We calculate the density and volume per atom of 8 crystals of space group Fm-3m. We use PBE and run the calculations in VASP 6.6.1. The table below shows the results. The formula fixes the mean atomic mass. The calculations do not produce it.

\begin{tabular}{lrrr}
\hline
crystal & density (g/cm³) & mean atomic mass (u) & volume per atom (Å³) \\
\hline
Si & 2.8 & 28.09 & 16.6 \\
V3F & 5.5 & 42.96 & 12.9 \\
MoBi3 & 11.7 & 180.72 & 25.8 \\
CuSn3 & 7.3 & 104.92 & 23.9 \\
TiBr3 & 5.4 & 71.89 & 22.2 \\
BeAg2F6 & 5.7 & 37.64 & 10.9 \\
Bi3F & 10.2 & 161.48 & 26.4 \\
Sc3Cr & 3.9 & 46.72 & 19.9 \\
\hline
\end{tabular}

Si shows the lowest density, 2.8 g/cm³. MoBi3 shows the highest, 11.7 g/cm³. The mean atomic mass and the density tend to rise together. A higher mean atomic mass usually goes with a higher density. An exception is TiBr3 against BeAg2F6: TiBr3 has the higher mean atomic mass of the two (71.89 u against 37.64 u), yet its density of 5.4 g/cm³ is lower than that of BeAg2F6 (5.7 g/cm³). The atoms of TiBr3 are heavier, yet TiBr3 is the less dense crystal. They take up more room: 22.2 Å³ per atom against 10.9 Å³ for BeAg2F6. Density is mean atomic mass over volume per atom, so the larger volume decides the matter.

Volumes from PBE are usually slightly larger than measured, and densities are therefore slightly too low.